Here the substitution energy, distance to the site's neighbours and change in volume per atom of 13 bismuth-doped crystals are shown. Each value was calculated in SevenNet 0.13.0, with SevenNet-l3i5 as the method.

```
crystal	crystal structure	defect	substitution energy (eV)	mean distance to neighbours (Å)	change in volume (%)
SiGeSn2	P3m1	Bi-doped, cell of 32 atoms	0.56	2.758	1.06
Si3GePb3C5	P3m1	Bi-doped, cell of 36 atoms	-0.25	2.260	0.18
TaW2C	R-3m	Bi-doped, cell of 28 atoms	1.71	3.034	1.52
TaWN2	Pmm2	Bi-doped, cell of 24 atoms	5.97	2.490	2.36
Cu2HgSnSe4	I-42m	Bi-doped, cell of 40 atoms	0.54	2.793	0.93
ThRh2Si2	I4/mmm	Bi-doped, cell of 25 atoms	2.26	2.759	4.16
NaAlTeS	Pmm2	Bi-doped, cell of 32 atoms	1.17	2.730	0.11
GeSn	P3m1	Bi-doped, cell of 24 atoms	0.33	2.816	2.91
SiGe2Sn3N8	Imm2	Bi-doped, cell of 28 atoms	2.66	2.335	4.12
CuAgHgSiSe4	I-4	Bi-doped, cell of 32 atoms	0.14	2.893	1.40
Hf3SnO8	Immm	Bi-doped, cell of 24 atoms	8.08	2.236	3.06
CdSnO3	Pnma	Bi-doped, cell of 40 atoms	2.30	2.226	2.09
SiC	P6_3mc	Bi-doped, cell of 32 atoms	5.63	2.177	4.44
```

The largest change in volume per atom in the table is found for Bi-doped SiC (4.44 %), and the smallest change in volume per atom for Bi-doped NaAlTeS (0.11 %). A higher substitution energy mostly goes with a larger change in volume per atom in this table, but not in every case. Not all crystals follow the trend, as Bi-doped TaWN2 and Bi-doped ThRh2Si2 show. The substitution energy is higher for Bi-doped TaWN2 (5.97 eV versus 2.26 eV), but the change in volume per atom of Bi-doped TaWN2, 2.36 %, is smaller than that of Bi-doped ThRh2Si2, 4.16 %. The defects are neutral, and their energies are given for atoms exchanged with the pure elements.